# Degree of spin polarisation near the Fermi level, density of states near the Fermi level and net spin moment per atom of crystals of space group I-4m2

Below are 9 crystals of space group I-4m2. The columns give their degree of spin polarisation near the Fermi level, density of states near the Fermi level and net spin moment per atom. These values come from r2SCAN calculations in VASP 6.6.1. Before these calculations, the structures had been relaxed with PBE. The mean atomic mass is a property of the formula. The calculations do not produce it.

| crystal | degree of spin polarisation (%) | DOS within 0.2 eV of the Fermi level (states/eV per atom) | net moment per atom (μB) | mean atomic mass (u) |
|---|---|---|---|---|
| FeCoNi2 | 68 | 0.9 | 1.52 | 58.0 |
| FeCoPd2 | 68 | 0.8 | 1.42 | 81.9 |
| FeCoPt2 | 53 | 0.7 | 1.47 | 126.2 |
| TiMnN | 9 | 0.5 | 0.96 | 38.9 |
| MnCoB2 | 9 | 0.5 | 0.55 | 33.9 |
| TiNbO4 | 80 | 0.4 | 0.13 | 34.1 |
| HfCoNiSi2 | 3 | 0.4 | 0.24 | 70.5 |
| FeCoB2 | 35 | 0.3 | 0.46 | 34.1 |
| NbVO4 | 82 | 0.2 | 0.33 | 34.6 |

FeCoNi2 has the largest net spin moment per atom in the table, at 1.52 μB. TiNbO4 has the smallest, at 0.13 μB. Crystals with a larger net spin moment per atom mostly have a higher density of states near the Fermi level as well. This is a tendency, not a strict rule. Compare NbVO4 with TiNbO4. The net spin moment per atom is larger for NbVO4, at 0.33 μB against 0.13 μB. The density of states near the Fermi level of NbVO4, 0.2 states/eV per atom, is nevertheless lower than that of TiNbO4, 0.4 states/eV per atom. 4 crystals contain iron. Their mean net spin moment per atom is 1.22 μB. The mean for the others is 0.44 μB. Only one element differs along FeCoNi2 1.52 μB, FeCoPd2 1.42 μB, FeCoPt2 1.47 μB. It moves down its group. The net spin moment per atom does not follow a single direction.